The mean nearest-neighbour distance and density of 8 crystals that contain carbon were computed with r2SCAN in VASP. The table collects the results. Mean atomic masses are taken from the formulas, not from the calculations.

```
crystal       structure  mean nearest-neighbour distance (Å)  mean atomic mass (u)  density (g/cm³)
ZrTa7C8            P2/m                               2.2341                    91           13.297
HfTaMoC3           P3m1                               2.2257                    82           12.080
Si3Ge2PbC2         Cmm2                               2.1054                    58            5.673
Si2GeSnPbC3          Pm                               2.0332                    61            6.369
TiBeTeC      I2_12_12_1                               2.0317                    49            4.510
Si5GeSn2C4           Pm                               1.9840                    42            4.593
Co2C               Pnnm                               1.8855                    43            8.064
Na2ScPCO7        P2_1/m                               1.6139                    20            2.611
```

The density tends to be higher in crystals whose mean atomic mass is higher. The tendency does not hold for Si3Ge2PbC2 and Co2C. Although the mean atomic mass of Si3Ge2PbC2 is higher (58 u against 43 u), its density is lower (5.673 g/cm³ against 8.064 g/cm³). Density is the mean atomic mass divided by the volume per atom. For Si3Ge2PbC2, the volume per atom of 16.86 Å³ is above the 8.91 Å³ of Co2C. This more than offsets its heavier atoms, so Si3Ge2PbC2 is the less dense crystal. The highest density in the table is that of ZrTa7C8, 13.297 g/cm³. The lowest is that of Na2ScPCO7, 2.611 g/cm³.